### Density, formation energy and volume per atom for a set of crystals of space group P-62m

Values of density, formation energy and volume per atom were computed with PBEsol in CP2K for 10 crystals of space group P-62m. They are listed below. The mean atomic mass depends only on the formula and is therefore not a calculated result.

```
crystal    density (g/cm³)  mean atomic mass (u)  formation energy (eV/atom)  volume per atom (Å³)
Sr2H3NO6              3.55                 24.02                       −1.65                11.234
Ca2H3NO6              2.76                 16.10                       −1.65                 9.679
Ca2AsH3O6             3.25                 21.17                       −1.64                10.805
Ba2H3NO6              4.01                 32.31                       −1.62                13.370
Ti4P2C                4.71                 37.92                       −1.17                13.372
LaPdSn                8.39                121.35                       −0.91                24.018
Zr6FeS2               6.87                 74.15                       −0.84                17.930
Sc6RhTe2              5.40                 69.76                       −0.82                21.467
Sc6CoTe2              5.14                 64.87                       −0.69                20.979
Zr6FeTe2              7.58                 95.38                       −0.62                20.888
```

The volume per atom ranges from 9.679 Å³ for Ca2H3NO6 to 24.018 Å³ for LaPdSn. There is a tendency for the volume per atom to be larger in crystals whose density is higher. Zr6FeS2 has a higher density than Sc6CoTe2 (6.87 g/cm³ against 5.14 g/cm³), but its volume per atom is smaller (17.930 Å³ against 20.979 Å³). Density is calculated as mean atomic mass over volume per atom. If the mass is given in u and the volume in Å³, multiplying by 1.6605 gives the density in g/cm³. In the series Ca2H3NO6 9.679 Å³, Sr2H3NO6 11.234 Å³, Ba2H3NO6 13.370 Å³, one element is replaced by the next one down its group, and the volume per atom increases at every step.